### Crystals that contain lithium compared by Young's modulus, bulk modulus and mean nearest-neighbour distance

Here we compare Young's modulus, bulk modulus and mean nearest-neighbour distance for 8 crystals that contain lithium. The values come from calculations with MACE-MPA-0+D3(BJ), run in MACE. The formula fixes the mean atomic mass. It is not an output of the calculations.

```
crystal             Young's modulus (GPa)  bulk modulus (GPa)  mean nearest-neighbour distance (Å)  mean atomic mass (u)
NaLiY2S4 (P-1)                         86                  54                                2.647                 42.00
NaLiCr2F8 (Immm)                       64                  49                                1.970                 23.83
LiScO2 (P4_12_12)                      62                  71                                1.955                 20.97
LiMg2AlSe4 (I-42m)                     49                  47                                2.456                 49.80
LiInBiSb7Te14 (Pm)                     46                  38                                2.997                123.73
Li2PdH4 (I4/mmm)                       41                  34                                1.804                 17.76
LiHO (P4/nmm)                          31                  31                                1.301                  7.98
Li2ReCl6 (R-3)                         20                  16                                2.411                 45.87
```

Of all the crystals here, LiInBiSb7Te14 has the largest mean nearest-neighbour distance. Its value is 2.997 Å. The smallest mean nearest-neighbour distance is that of LiHO, 1.301 Å. As a rule, a higher mean atomic mass goes with a larger mean nearest-neighbour distance. Some crystals may not follow it. Not every crystal fits. LiMg2AlSe4 has a higher mean atomic mass than NaLiY2S4 (49.80 u against 42.00 u), but a smaller mean nearest-neighbour distance (2.456 Å against 2.647 Å).